Calculations with PBEsol in FLEUR have given us the densities of states near the Fermi level of 12 crystals that contain copper, which are set out in the table below. We took the crystal structures as relaxed earlier with r2SCAN. The mean atomic mass in the table is not a result of the calculations but follows directly from the formula.

| crystal | DOS within 0.2 eV of the Fermi level (states/eV per atom) | mean atomic mass (u) |
|---|---|---|
| ZnCuO2 (I4_1/amd) | 0.70 | 40.2 |
| ZrNi4Cu (F-43m) | 0.63 | 64.9 |
| Y4Zn2CuIr (R-3m) | 0.56 | 92.8 |
| Ti3Cu4 (I4/mmm) | 0.53 | 56.8 |
| Al2CuRh3 (P4/mmm) | 0.52 | 71.0 |
| Ta2Al5Cu (P4/mmm) | 0.52 | 70.0 |
| NiCu2 (Cmcm) | 0.49 | 61.9 |
| Al4CuIr (I422) | 0.36 | 60.6 |
| CuAg (P2_1/m) | 0.32 | 85.7 |
| Al2Cu (P2_1/m) | 0.30 | 39.2 |
| CuAuSn (I4/mmm) | 0.29 | 126.4 |
| Al2Cu (P4/mmm) | 0.29 | 39.2 |

Knowing the mean atomic mass of a crystal in this table tells us little about its density of states near the Fermi level.